### Calculated net spin moment per atom and degree of spin polarisation near the Fermi level of crystals that contain platinum

VASP 6.6.1 calculations with PBE gave the net spin moment per atom and degree of spin polarisation near the Fermi level of the 16 crystals that contain platinum in the table. The mean atomic mass follows directly from each formula and is not an output of the calculations.

| crystal | structure | mean atomic mass (u) | net moment per atom (μB) | degree of spin polarisation (%) |
|---|---|---|---|---|
| MnPtSiGe | P2_1 | 87.7 | 0.35 | 5.2 |
| MnCo2Pt | Pmm2 | 92.0 | 1.67 | 15.3 |
| TiAlCoPt | Pmmm | 82.2 | 0.23 | 27.4 |
| MgHfFe2Pt2 | Imm2 | 117.4 | 0.81 | 30.0 |
| MnGaNiPt | F-43m | 94.6 | 1.04 | 30.3 |
| MnPt4 | I4/mmm | 167.1 | 0.77 | 31.5 |
| Fe2Pd3Pt3 | P-4m2 | 127.0 | 1.08 | 37.6 |
| MnFeNi4Pt2 | C2/m | 92.0 | 1.22 | 41.9 |
| Ni2Pd2Pt3 | R3m | 130.8 | 0.38 | 46.1 |
| HfCo2Pt2 | I4/mmm | 137.3 | 0.67 | 49.4 |
| MnFeCoPt | Amm2 | 91.2 | 2.20 | 51.8 |
| FePtSe2 | P-3m1 | 102.2 | 0.71 | 53.5 |
| Fe5Co4Pt | P4/mmm | 71.0 | 2.12 | 56.8 |
| FeCoNiPt | P4mm | 92.1 | 1.40 | 63.5 |
| Ni2Pt | P2_1/m | 104.2 | 0.57 | 70.8 |
| Ni3Pt | C2/c | 92.8 | 0.58 | 73.4 |

Here the degree of spin polarisation near the Fermi level gives no clear indication of the net spin moment per atom. Of all entries, Ni3Pt reaches the highest degree of spin polarisation near the Fermi level, 73.4 %, while MnPtSiGe has the lowest degree of spin polarisation near the Fermi level, 5.2 %. If the table is split, the 6 crystals that contain manganese come to a mean degree of spin polarisation near the Fermi level of 29.3 %, the rest to 50.9 %.